### A table of minimum direct gap and mean nearest-neighbour distance for crystals of space group P6_3mc that contain sulfur

We calculated the minimum direct gap and mean nearest-neighbour distance of 6 crystals of space group P6_3mc that contain sulfur with PBE in CP2K 2026.2, and the results are listed below. We did not calculate the mean atomic mass. It is simply worked out from the chemical formula.

| crystal | mean atomic mass (u) | minimum direct gap (eV) | mean nearest-neighbour distance (Å) |
|---|---|---|---|
| LiCSN | 16.25 | 4.59 | 1.497 |
| CdS | 72.23 | 1.05 | 2.571 |
| K6ZnS4 | 38.93 | 1.95 | 2.843 |
| Zn2CdS3 | 56.56 | 1.41 | 2.393 |
| ZnS | 48.72 | 1.99 | 2.361 |
| Cd2SeS | 83.96 | 0.63 | 2.607 |

No crystal here goes above the mean nearest-neighbour distance of K6ZnS4, which is 2.843 Å, or below that of LiCSN, which is 1.497 Å. The minimum direct gap and the mean nearest-neighbour distance mostly pull in opposite directions here: a larger minimum direct gap usually comes with a smaller mean nearest-neighbour distance. Not all crystals follow this pattern. The minimum direct gap is larger for K6ZnS4 (1.95 eV) than for CdS (1.05 eV), whereas the mean nearest-neighbour distance of K6ZnS4 (2.843 Å) is larger than that of CdS (2.571 Å).